### Volume per atom and density of crystals of space group Pm-3m

Calculated values only: volume per atom and density of 21 crystals of space group Pm-3m, obtained with VASP 6.6.1 at the PBE level. The column for mean atomic mass is taken from the formula of each crystal.

```
crystal,volume per atom (Å³),mean atomic mass (u),density (g/cm³)
ZrH6,5.5,14,4.2
B3N2,7.5,12,2.7
Ta3H8,7.7,50,10.8
MgTeF6,11.5,33,4.8
Nb4O3,12.2,60,8.2
B2P3,12.8,23,3.0
BePd3B,13.7,68,8.2
Zr3B5,13.9,41,4.9
MgBe3S,14.8,17,1.9
NdRh3B,15.4,93,10.0
W3Si2,17.8,122,11.3
Ge4P3,19.5,55,4.7
Sc6WS,22.0,61,4.6
Zr4Cl,22.6,80,5.9
La3B2,27.4,88,5.3
Ba3N2,30.8,88,4.7
CsBa3C3,34.7,83,4.0
InTe4,40.3,125,5.1
Cs3Sb4Se,46.7,121,4.3
Cs3Li4Cd,47.8,67,2.3
Cs3C2,47.9,85,2.9
```

Broadly, where the mean atomic mass is higher, the volume per atom is larger too. Compare W3Si2 with Cs3Li4Cd. The mean atomic mass of W3Si2 is 122 u, that of Cs3Li4Cd 67 u, and yet the volume per atom of W3Si2 (17.8 Å³) is smaller than that of Cs3Li4Cd (47.8 Å³).

Of all entries, Cs3C2 has the largest volume per atom (47.9 Å³) and ZrH6 the smallest (5.5 Å³). Similar mean atomic mass, different volume per atom: W3Si2 has 122 u and 17.8 Å³, Cs3Sb4Se has 121 u and 46.7 Å³. Splitting the table, the 4 crystals that contain caesium give a mean volume per atom of 44.3 Å³, and the remaining ones 17.4 Å³.

Measured volumes are usually slightly smaller than those from PBE. Densities from it are thus slightly too low.